**Crystals that contain arsenic: volume per atom, minimum direct gap and density**

We calculated the volume per atom, minimum direct gap and density for 7 crystals that contain arsenic, using PBEsol in the unnamed code, and collected the results in the table that follows.

```
crystal,structure,volume per atom (Å³),minimum direct gap (eV),density (g/cm³)
Zn2As2O7,C2/m,11.836,2.453,5.0
OsAsS,P2_1/c,16.152,1.476,10.2
Al5Ga3As4P4,Cm,22.000,0.380,3.6
Al3In2As2P3,R3m,23.307,0.991,3.9
Al4SbAs2P,Cm,23.657,0.926,3.6
SrMg2AsP,P4mm,26.591,1.629,3.0
K2Li2AsBr,R3m,32.555,0.333,2.1
```

If you run down the column, OsAsS has the highest density at 10.2 g/cm³, and K2Li2AsBr has the lowest at 2.1 g/cm³. If you sort by density, the volumes per atom tend to drop as you go, so a higher density mostly goes with a smaller volume per atom. Compare OsAsS with Zn2As2O7. The density is higher for OsAsS (10.2 g/cm³ against 5.0 g/cm³), but the volume per atom of OsAsS is larger (16.152 Å³ against 11.836 Å³). What makes OsAsS denser than Zn2As2O7, despite the extra volume per atom, is the average mass of its atoms, which is 99.1 u as opposed to 35.7 u. The mean density is 3.5 g/cm³ for the 4 crystals that contain phosphorus and 5.8 g/cm³ for all the rest.